### Distance to the site's neighbours and change in volume per atom computed for point defects in crystals that contain oxygen

The table below lists the distance to the site's neighbours and change in volume per atom of 17 point defects in crystals that contain oxygen, all calculated with MACE-MPA-0 in MACE.

| crystal | crystal structure | defect | mean distance to neighbours (Å) | change in volume (%) |
|---|---|---|---|---|
| TiO2 | Pnma | Pd-doped, cell of 24 atoms | 1.998 | −4.1 |
| Zr2SiGeO8 | I-4 | Ta-doped, cell of 24 atoms | 2.142 | −2.8 |
| CaSnO3 | R-3 | 25% Ga | 2.066 | −1.4 |
| LaSbO4 | Pbcn | Ta-doped, cell of 48 atoms | 2.017 | −0.1 |
| Zn6CdO7 | C2/m | 14.3% N | 2.187 | −0.1 |
| Bi2SeO2 | I4/mmm | As-doped, cell of 25 atoms | 3.578 | −0.1 |
| RuO2 | P4_2/mnm | N-doped, cell of 24 atoms | 1.925 | 0.0 |
| Ba2ZnMoO6 | Fm-3m | N-doped, cell of 40 atoms | 1.973 | 0.1 |
| InNi2SbO6 | R3 | Sn-doped, cell of 40 atoms | 2.136 | 0.2 |
| LaCuO2 | R-3m | N-doped, cell of 32 atoms | 1.776 | 0.3 |
| Ta3VO10 | Pm | 2.5% F | 2.140 | 0.4 |
| Sr2ZrSnO6 | I4/m | Ba-doped, cell of 30 atoms | 2.835 | 1.2 |
| ZnSiO3 | Imm2 | 8.33% N | 1.793 | 1.4 |
| WO3 | Cmcm | 8.33% F | 2.160 | 1.7 |
| Al3GaO6 | R3 | 8.33% Sn | 2.075 | 3.1 |
| La2CuO4 | I4/mmm | Se-doped, cell of 35 atoms | 2.758 | 3.6 |
| Sr2HfRuO6 | I4/m | 16.7% Cl | 2.684 | 18.0 |

The distance to the site's neighbours is largest for As-doped Bi2SeO2 (3.578 Å) and smallest for N-doped LaCuO2 (1.776 Å). There is no clear pattern linking the change in volume per atom to the distance to the site's neighbours in these data.